**Fermi velocity and density of states near the Fermi level for a set of crystals that contain titanium**

This table holds calculated Fermi velocity and density of states near the Fermi level for 10 crystals that contain titanium. The calculations used HSE06 and were run in the unnamed plane-wave code. Relaxation of the structures was done earlier with r2SCAN, not with the method used here. Mean atomic masses are given from the formula and are not calculation results.

```
crystal            mean Fermi velocity (×10⁵ m/s)  DOS within 0.2 eV of the Fermi level (states/eV per atom)  mean atomic mass (u)
Ti2CuMo (Heusler)                             4.2                                                       0.63                    64
Ti2NiMo (Heusler)                             4.3                                                       0.33                    63
Ti2GaN (R3m)                                  4.6                                                       0.33                    45
TiAl2Ni (P4/mmm)                              5.7                                                       0.32                    40
Ti2InN (R3m)                                  3.8                                                       0.42                    56
Ti2AlN (R3m)                                  4.9                                                       0.33                    34
Zr2TiZn (P4/mmm)                              3.3                                                       0.91                    74
Ti2SiN (R3m)                                  7.1                                                       0.23                    34
TiAl2Co (P4/mmm)                              4.6                                                       0.46                    40
ZrTiIrMo (F-43m)                              4.8                                                       0.61                   107
```

The density of states near the Fermi level and the mean atomic mass tend to increase together in this table. Compare TiAl2Co with Ti2NiMo. The density of states near the Fermi level is 0.46 states/eV per atom for TiAl2Co and 0.33 states/eV per atom for Ti2NiMo. The mean atomic mass is 40 u for TiAl2Co and 63 u for Ti2NiMo, so TiAl2Co has the lower mean atomic mass despite its higher density of states near the Fermi level. Ti2AlN and TiAl2Ni also break the trend. The density of states near the Fermi level is higher for Ti2AlN: 0.33 states/eV per atom against 0.32 states/eV per atom. The mean atomic mass of Ti2AlN is nevertheless lower than that of TiAl2Ni, at 34 u against 40 u. The density of states near the Fermi level ranges from 0.23 states/eV per atom for Ti2SiN to 0.91 states/eV per atom for Zr2TiZn. Averaged over the 4 crystals that contain nitrogen, the density of states near the Fermi level is 0.33 states/eV per atom. Over the remaining crystals it is 0.54 states/eV per atom.